# Calculated mean nearest-neighbour distance and density for crystals that contain strontium

For 15 crystals that contain strontium, the table gives the mean nearest-neighbour distance and density calculated with PBEsol in VASP 6.6.1. The column for mean atomic mass is derived from the formula alone.

```
crystal               mean nearest-neighbour distance (Å)  density (g/cm³)  mean atomic mass (u)
SrAu2Ge2 (I4/mmm)                                    2.73              9.9                 125.4
SrAg2Te2 (P-3m1)                                     2.91              6.6                 111.7
Sr2AgPtAs2 (P-6m2)                                   2.76              7.3                 104.7
SrCuAuGe2 (I-4m2)                                    2.69              8.4                  98.7
SrICl (half-Heusler)                                 3.24              4.0                  83.3
SrCa (Pmmn)                                          3.92              2.3                  63.8
SrBrF (P6_3/mmc)                                     2.69              4.6                  62.2
SrRu2PbO6 (Amm2)                                     2.09              8.2                  59.3
SrCaSnPbO6 (I-4)                                     2.16              6.7                  55.0
Sr6AlInN6 (P-6)                                      2.23              4.6                  53.7
SrCdSn2O6 (R3)                                       2.12              6.4                  53.3
Sr2NiWO6 (Fm-3m)                                     2.10              7.1                  51.4
Sr2ScTaO6 (P4/mmm)                                   2.13              6.2                  49.7
Sr2ClF3 (Pn-3m)                                      2.67              3.8                  44.6
SrCaTiRuO6 (Pmmm)                                    2.08              5.3                  37.3
```

In most cases, the crystals whose mean atomic mass is higher also have a larger mean nearest-neighbour distance. One exception is SrRu2PbO6: its mean atomic mass is higher than that of Sr2ClF3 (59.3 u against 44.6 u), yet its mean nearest-neighbour distance is smaller (2.09 Å against 2.67 Å). With 3.92 Å, SrCa has the largest mean nearest-neighbour distance listed, while SrCaTiRuO6 has the smallest at 2.08 Å.